## Poisson's ratio and formation energy for a set of crystals of space group Immm

Each row is one of 8 crystals of space group Immm. The columns give the Poisson's ratio and formation energy. These were calculated in UPET 0.3.1 with PET-OMat-S.

```
crystal	Poisson's ratio	formation energy (eV/atom)
Sc3Ga2N5	0.29	-1.172
ScMn2S3	0.27	-1.008
Mg5Cd2Se7	0.25	-1.006
Hf2NbC3	0.21	-0.867
Ni4IrSi10	0.38	-0.392
TaNbSi2	0.30	-0.262
VNi2	0.32	-0.225
AlCoCu2	0.38	-0.134
```

Crystals with a higher Poisson's ratio mostly have a higher formation energy. The tendency does not hold for Sc3Ga2N5 and Hf2NbC3. The Poisson's ratio of Sc3Ga2N5 is higher (0.29, against 0.21 for Hf2NbC3). Its formation energy is lower (-1.172 eV/atom, against -0.867 eV/atom). The largest value of the formation energy is -0.134 eV/atom, for AlCoCu2. The smallest is -1.172 eV/atom, for Sc3Ga2N5.